### Table of bulk modulus and longitudinal speed of sound for crystals that contain cadmium

The table lists bulk modulus and longitudinal speed of sound for 10 crystals that contain cadmium, calculated with PBEsol in Quantum ESPRESSO 7.5. Unlike the other quantities, the mean atomic mass requires no calculation beyond the formula.

```
crystal      structure  mean atomic mass (u)  bulk modulus (GPa)  longitudinal speed of sound (km/s)
ZnCd3Se4            Cm                 89.81               54.02                               3.706
Ca3CdHg2         P-3m1                105.64               40.27                               3.249
ZnCdSeS           P3m1                 72.21               62.90                               4.234
Cd2HgF6           Immm                 59.93              106.02                               4.357
Mg2Cd2Te3Se       Fmm2                 91.90               41.13                               3.511
Cd2SeS            P3m1                 83.96               56.13                               3.831
LiLaCdSb2         Pmmm                100.36               52.79                               3.661
Mg2ZnCdSe4        C2/m                 67.79               69.94                               4.612
CdO           wurtzite                 64.20              101.97                               4.327
Nb2Cd2O7         Fd-3m                 47.51              159.41                               6.537
```

A higher bulk modulus mostly goes with a lower mean atomic mass in this set. An exception is LiLaCdSb2: its bulk modulus is higher than that of Mg2Cd2Te3Se (52.79 GPa against 41.13 GPa), but its mean atomic mass is higher (100.36 u against 91.90 u). Across the table, the bulk modulus ranges from 40.27 GPa for Ca3CdHg2 to 159.41 GPa for Nb2Cd2O7.